**Calculated minimum direct gap and density for a set of crystals of space group P6_3/mmc**

For 11 crystals of space group P6_3/mmc, the minimum direct gap and density were computed with PBEsol in GPAW. The table shows them.

```
crystal     minimum direct gap (eV)  density (g/cm³)
Hf2SN2                        1.894              9.9
LuAlO3                        3.726              7.3
PbSe                          0.993              6.8
MgMoN2                        1.642              6.4
Zr2SN2                        1.564              5.7
CuBr                          0.373              5.7
Ba3SrNb2O9                    3.488              5.6
SnTe                          0.327              5.3
KLaO2                         1.436              4.0
K5AuAs2                       0.442              3.4
CsBr                          4.165              3.1
```

CsBr has the largest minimum direct gap in the table (4.165 eV). The smallest minimum direct gap belongs to SnTe (0.327 eV). For this set, the minimum direct gap and the density appear unrelated. Of the crystals, 3 contain oxygen. Their mean minimum direct gap is 2.883 eV, that of the others 1.425 eV.